Calculated with PBEsol in VASP, the Poisson's ratio and band gap of 6 crystals of space group Fm-3m are listed here. Measured band gaps are usually larger than those calculated with PBEsol.

| crystal | Poisson's ratio | band gap (eV) |
|---|---|---|
| Sc6InSnB2 | 0.1874 | 0.000 |
| Ca6Sb2AsN | 0.2215 | 0.534 |
| K3Bi | 0.2769 | 0.251 |
| K3P | 0.2889 | 0.909 |
| WMo3 | 0.3002 | 0.000 |
| Li3Ag | 0.3668 | 0.000 |

The table shows no clear tendency connecting band gap with Poisson's ratio.